### Mean nearest-neighbour distance, formation energy and density of states near the Fermi level across crystals that contain chromium

Below are calculated mean nearest-neighbour distance, formation energy and density of states near the Fermi level for 7 crystals that contain chromium. Method: PBEsol, program: VASP 6.6.1.

```
crystal	mean nearest-neighbour distance (Å)	formation energy (eV/atom)	DOS within 0.2 eV of the Fermi level (states/eV per atom)
TiVCr2C2 (P4mm)	1.95	-0.490	0.45
CrFeSi2 (P2_1)	2.27	-0.485	0.92
TiCrSiC (R3m)	2.13	-0.463	0.96
CrNi3 (P-6m2)	2.44	0.041	1.51
CrFeCo3Cu3 (P-4m2)	2.47	0.189	1.05
CrRuCN (P-6m2)	2.03	0.094	0.62
CrFeGe (P6_3/mmc)	2.43	0.057	0.84
```

As a rule, though with exceptions, the density of states near the Fermi level is higher where the mean nearest-neighbour distance is larger. CrFeGe and TiCrSiC go against this. CrFeGe has the larger mean nearest-neighbour distance of the two (2.43 Å against 2.13 Å), yet its density of states near the Fermi level is lower: 0.84 states/eV per atom against 0.96 states/eV per atom. Keep in mind that some of these crystals exist only on paper. Calculations of this kind don't show which ones can be made.